# Crystals that contain silver compared by density and mean nearest-neighbour distance

This table gathers the density and mean nearest-neighbour distance of 7 crystals that contain silver, all computed at the rSCAN level with VASP.

```
crystal,structure,density (g/cm³),mean nearest-neighbour distance (Å)
InAgO2,R-3m,7.164,2.11
Ag6AsPS6,R3,5.243,2.31
Ag6BiPS6,R3,5.838,2.37
Al2NiAg,Heusler,6.630,2.62
AgPt,P4/mmm,15.544,2.77
Mg4Ag3Au,Im-3m,7.215,2.85
MgCdAg2,Heusler,8.001,2.87
```

The density ranges from 5.243 g/cm³ for Ag6AsPS6 to 15.544 g/cm³ for AgPt. Crystals with a higher density tend, on the whole, to have a larger mean nearest-neighbour distance as well. The trend fails for InAgO2 against Ag6BiPS6: InAgO2 leads in density (7.164 g/cm³ against 5.838 g/cm³), but its mean nearest-neighbour distance is smaller (2.11 Å against 2.37 Å).